We calculated the mean nearest-neighbour distance, density of states near the Fermi level and maximum atomic spin moment of 8 films that contain nickel with PBEsol in Quantum ESPRESSO and give the results in the table.

```
crystal,crystal structure,film,mean nearest-neighbour distance (Å),DOS within 0.2 eV of the Fermi level (states/eV per atom),max. spin moment of an atom (μB)
MnNiTe2(11-20),R-3m,7.6 Å,2.5835,0.718,3.99
Mn2ZnNi(110),P4/mmm,8.2 Å,2.4573,0.655,3.49
MnFe2Ni3(110),Pmmm,8.1 Å,2.4175,0.871,3.44
MnFe2Ni9(0001),P-3m1,12.1 Å,2.4439,0.854,3.02
Fe2CoNi2(110),I4mm,3.5 Å,2.3708,1.157,2.89
CoNi(11-20),WC type,7.4 Å,2.3710,1.361,1.96
Ni3PdPt(100),–,"7 Å, Pt at the surface",2.4868,1.741,0.86
Ni2Au3(111),–,"12 Å, Ni at the surface",2.6469,1.486,0.73
```

The density of states near the Fermi level is highest for Ni3PdPt(100) (1.741 states/eV per atom) and lowest for Mn2ZnNi(110) (0.655 states/eV per atom). As a tendency, the crystals with the higher densities of states near the Fermi level are those with the smaller maximum atomic spin moments, with some exceptions.

Compare MnNiTe2(11-20) and Mn2ZnNi(110): the density of states near the Fermi level is 0.718 states/eV per atom for MnNiTe2(11-20) and 0.655 states/eV per atom for Mn2ZnNi(110), while the maximum atomic spin moment is 3.99 μB and 3.49 μB. So here the higher density of states near the Fermi level goes with the larger maximum atomic spin moment. Split by whether they contain manganese, the crystals give mean densities of states near the Fermi level of 0.774 states/eV per atom (the 4 that do) and 1.436 states/eV per atom (the rest).